**Calculated mean nearest-neighbour distance and density of crystals of space group C2/m**

Calculated values of mean nearest-neighbour distance and density are tabulated for 20 crystals of space group C2/m. The method is PET-OMat-S and the program UPET. Unlike the other columns, the mean atomic mass comes directly from the formula.

| crystal | mean nearest-neighbour distance (Å) | mean atomic mass (u) | density (g/cm³) |
|---|---|---|---|
| SrCa5 | 3.93 | 48 | 1.8 |
| WMo3 | 2.74 | 118 | 12.3 |
| Zr2Cu | 2.68 | 82 | 7.0 |
| Ni3Sn2Bi2 | 2.66 | 119 | 10.0 |
| TaW3Si8 | 2.64 | 80 | 9.5 |
| NbW3Si8 | 2.64 | 72 | 8.6 |
| Al13Os4 | 2.57 | 65 | 7.0 |
| Ni3Pt | 2.53 | 93 | 12.7 |
| SiSn | 2.50 | 73 | 4.4 |
| Ta3S4 | 2.48 | 96 | 9.1 |
| Al5NiCu4 | 2.45 | 45 | 5.4 |
| Fe4Ni3 | 2.43 | 57 | 8.2 |
| NiWSi4 | 2.37 | 59 | 6.8 |
| K2MgMnF6 | 2.21 | 27 | 3.1 |
| K4AlCuF8 | 2.15 | 28 | 2.9 |
| Na2IrO3 | 2.14 | 48 | 6.8 |
| Sc3Al2InN6 | 2.13 | 32 | 5.0 |
| Nb4C3N2 | 2.10 | 48 | 6.4 |
| Li2AlGaO4 | 1.99 | 22 | 4.2 |
| Li3TiAl2O6 | 1.98 | 18 | 3.4 |

The density ranges from 1.8 g/cm³ for SrCa5 to 12.7 g/cm³ for Ni3Pt. Crystals with a higher mean atomic mass mostly have a higher density as well. The tendency does not hold for SiSn and Na2IrO3. Although SiSn has the higher mean atomic mass of the two (73 u, 48 u), its density of 4.4 g/cm³ is lower than the 6.8 g/cm³ of Na2IrO3. Although the atoms of SiSn are heavier, it is the less dense of the two because they take up more room: 27.633 Å³ per atom against 11.696 Å³ for Na2IrO3. Crystals that contain tungsten (4 of them) have an average density of 9.3 g/cm³, and the others one of 6.1 g/cm³.